### Computed lattice parameter a, elastic constant C12, c-axis thermal expansion coefficient at 300 K and Young's modulus in a set of crystals of the NiAs type

The table below lists lattice parameter a, elastic constant C12, c-axis thermal expansion coefficient at 300 K and Young's modulus for 13 crystals of the NiAs type, calculated with PBEsol in Quantum ESPRESSO.

| crystal | a (Å) | C12 (GPa) | c-axis thermal expansion coefficient at 300 K (×10⁻⁶/K) | Young's modulus (GPa) |
|---|---|---|---|---|
| TaN | 2.8894 | 243.17 | 1.9 | 569.34 |
| NbC | 3.0959 | 176.57 | 6.5 | 383.84 |
| VP | 3.0834 | 107.58 | 3.6 | 285.14 |
| TiS | 3.2067 | 98.86 | 2.7 | 256.58 |
| VAs | 3.2217 | 96.41 | 2.9 | 226.86 |
| AlRh | 2.8489 | 102.21 | 2.9 | 199.40 |
| TiAs | 3.6147 | 72.81 | 12.5 | 175.22 |
| NiAs | 3.6065 | 135.47 | 14.2 | 141.50 |
| PtSn | 4.1193 | 137.73 | 7.4 | 129.48 |
| PdSb | 4.0872 | 114.14 | 11.3 | 93.56 |
| AlAg | 2.9181 | 98.57 | 14.2 | 83.60 |
| PdTe | 4.1778 | 115.61 | 12.5 | 67.31 |
| AuSn | 4.3312 | 83.71 | 9.2 | 65.39 |

The data indicate that a smaller c-axis thermal expansion coefficient at 300 K is usually found alongside a higher Young's modulus. One departure from this concerns NiAs and AuSn. Although the Young's modulus of NiAs is higher, at 141.50 GPa against 65.39 GPa, its c-axis thermal expansion coefficient at 300 K is larger, at 14.2 ×10⁻⁶/K against 9.2 ×10⁻⁶/K. Another exception is found for NbC and VAs. Although NbC has the higher Young's modulus (383.84 GPa, against 226.86 GPa for VAs), its c-axis thermal expansion coefficient at 300 K of 6.5 ×10⁻⁶/K is larger than that of VAs, which is 2.9 ×10⁻⁶/K.